### Crystals of space group I4/mcm: shear modulus and elastic constant C13

Listed: shear modulus and elastic constant C13 of 10 crystals of space group I4/mcm. All values were calculated with PBEsol in VASP.

```
crystal   shear modulus (GPa)  C13 (GPa)
Cs3MgCl5                  7.6      10.85
NaHF2                    21.5      11.87
InTlSe2                  14.8      17.53
GaTlSe2                  16.4      18.23
AlTlSe2                  16.7      18.44
SrSe2                    26.2      25.00
In2Rh                    42.2      55.59
Al5Cu                    38.7      63.14
Al2Cu                    43.4      66.08
Ir3Ge                   124.5     229.73
```

A tendency is seen for the shear modulus to be higher in crystals whose elastic constant C13 is higher. GaTlSe2 and NaHF2 run against this. GaTlSe2 has the higher elastic constant C13 (18.23 GPa against 11.87 GPa), but its shear modulus, 16.4 GPa, is lower than the 21.5 GPa of NaHF2. The elastic constant C13 falls step by step along AlTlSe2 18.44 GPa, GaTlSe2 18.23 GPa, InTlSe2 17.53 GPa, where only one element changes, down its group.